## Calculated electron affinity, band gap and ionisation energy for films with (110) faces

Here are the electron affinity, band gap and ionisation energy I got for 7 films with (110) faces. All values were calculated in VASP with TPSS. All structures had been relaxed with r2SCAN first, and the calculations here were done on those.

```
crystal,crystal structure,film,electron affinity (eV),band gap (eV),ionisation energy (eV)
InN(110),zinc blende,8.9 Å,4.61,0.5,5.1
SnO2(110),rutile,10.1 Å,6.28,1.0,7.3
LiInO2(110),I4_1/amd,9.2 Å,3.62,1.8,5.4
ZnSe(110),zinc blende,6.0 Å,3.52,2.2,5.7
ZnF2(110),rutile,13.6 Å,4.84,3.4,8.2
Na2PtH6(110),Fm-3m,10.2 Å,2.38,4.0,6.4
H4BrN(110),P-43m,5.6 Å,1.63,4.1,5.7
```

Crystals with a larger electron affinity mostly had a smaller band gap. This did not hold for ZnF2(110) compared with LiInO2(110). With a larger electron affinity of 4.84 eV against 3.62 eV, ZnF2(110) still had a larger band gap, 3.4 eV against 1.8 eV. The band gap ranged from 0.5 eV for InN(110) up to 4.1 eV for H4BrN(110).